Maximum atomic spin moment and density of states near the Fermi level in a set of point defects in crystals that contain sulfur

This section reports calculated values of the maximum atomic spin moment and density of states near the Fermi level for 11 point defects in crystals that contain sulfur. All calculations were carried out in VASP at the r2SCAN level. The crystal structures had been relaxed with PBE+D3(BJ) beforehand.

\begin{tabular}{lrrrr}
\hline
crystal & crystal structure & defect & max. spin moment of an atom (μB) & DOS within 0.4 eV of the Fermi level (states/eV per atom) \\
\hline
V2SeS3 & P3m1 & 16.7\% Br & 1.00 & 0.30 \\
VMoSe3S & P3m1 & 16.7\% P, −1\% biaxial strain in the (0001) plane & 0.89 & 0.18 \\
VSeS & P3m1 & 25\% Br & 1.04 & 0.24 \\
ZrMoS4 & P-6m2 & V-doped, cell of 24 atoms & 1.05 & 0.18 \\
VMoSe2S2 & P-6m2 & V vacancy, cell of 23 atoms & 0.01 & 0.42 \\
TiVSe2S2 & P3m1 & 25\% Cl & 1.06 & 0.23 \\
VMoS4 & P-3m1 & 4.17\% P & 0.97 & 0.20 \\
TiMoTeS3 & P3m1 & Te-on-Mo antisite, cell of 24 atoms & 0.18 & 0.43 \\
TaFeS4 & P-6m2 & Fe vacancy, cell of 23 atoms & 2.40 & 0.54 \\
VMoSeS3 & P3m1 & 8.33\% P & 1.07 & 0.18 \\
VMoTe2S2 & P-6m2 & In-doped, cell of 24 atoms & 1.23 & 0.41 \\
\hline
\end{tabular}

Within this set, the maximum atomic spin moment shows no evident dependence on the density of states near the Fermi level. Of all crystals listed, the Fe vacancy in TaFeS4 shows the largest maximum atomic spin moment (2.40 μB). At the other end of the range stands the V vacancy in VMoSe2S2, with 0.01 μB.